For each of 11 crystals of space group Imm2, the minimum direct gap, mean nearest-neighbour distance and density were calculated using LDA as implemented in CP2K 2026.2, and the results are collected in the following table.

\begin{tabular}{lrrr}
\hline
crystal & minimum direct gap (eV) & mean nearest-neighbour distance (Å) & density (g/cm³) \\
\hline
Si7Ge3 & 0.39 & 2.3483 & 3.412 \\
Ga2InP3 & 1.15 & 2.3665 & 4.507 \\
AlGa2As2P & 1.13 & 2.3952 & 4.488 \\
AlIn2AsP2 & 0.98 & 2.4222 & 4.550 \\
Mg7SeS6 & 2.62 & 2.4505 & 2.286 \\
MgCd2S3 & 1.50 & 2.4646 & 4.029 \\
AlGaInAs3 & 0.47 & 2.4712 & 5.042 \\
Cd2HgS3 & 0.32 & 2.5135 & 5.888 \\
AlGa6Sb7 & 0.31 & 2.6233 & 5.522 \\
AlGa2Sb3 & 0.59 & 2.6250 & 5.257 \\
Mg3Te2Se & 1.96 & 2.6390 & 3.693 \\
\hline
\end{tabular}

On the whole, the minimum direct gap tends to be smaller where the density is higher. Ga2InP3 and Si7Ge3 depart from this trend: Ga2InP3 has the higher density (4.507 g/cm³ against 3.412 g/cm³), yet its minimum direct gap is larger (1.15 eV against 0.39 eV).